## Crystals that contain silicon and their volume per atom, Poisson's ratio and Young's modulus

For 12 crystals that contain silicon, the volume per atom, Poisson's ratio and Young's modulus given below were obtained from r2SCAN calculations carried out in the unnamed plane-wave code.

| crystal | volume per atom (Å³) | Poisson's ratio | Young's modulus (GPa) |
|---|---|---|---|
| YAgSi (P-62m) | 20.0 | 0.239 | 147.40 |
| MgSiSbAs (I2_12_12_1) | 26.6 | 0.290 | 69.32 |
| SiGe7 (P-43m) | 22.4 | 0.194 | 136.89 |
| SiGe (C2/m) | 21.3 | 0.201 | 151.63 |
| ZrPtSi (half-Heusler) | 19.0 | 0.316 | 183.06 |
| AgSi2P3 (Cm) | 19.4 | 0.291 | 117.64 |
| ZnNi2Si (Heusler) | 11.1 | 0.378 | 145.87 |
| Si6GeSn (Cm) | 22.0 | 0.216 | 144.01 |
| Si7Ge3SnC5 (Cm) | 14.5 | 0.243 | 196.14 |
| PdPtSi2 (Pmn2_1) | 14.9 | 0.311 | 200.98 |
| Si3Sn (P3m1) | 23.5 | 0.222 | 127.52 |
| Ti3SiN2 (Amm2) | 13.6 | 0.400 | 95.68 |

Volume per atom and Poisson's ratio are negatively correlated in this set: crystals whose volume per atom is larger mostly have a lower Poisson's ratio. The trend does not hold for MgSiSbAs and SiGe. Although the volume per atom of MgSiSbAs, 26.6 Å³, is larger than that of SiGe, 21.3 Å³, the Poisson's ratio of MgSiSbAs (0.290) is higher than that of SiGe (0.201). A further deviation concerns ZrPtSi. Its volume per atom is larger than that of Si7Ge3SnC5 (19.0 Å³ against 14.5 Å³), but its Poisson's ratio is nevertheless higher, at 0.316 compared with 0.243 for Si7Ge3SnC5. Among the entries, 4 crystals contain germanium. Their mean Poisson's ratio is 0.213, against 0.306 for the rest of the table.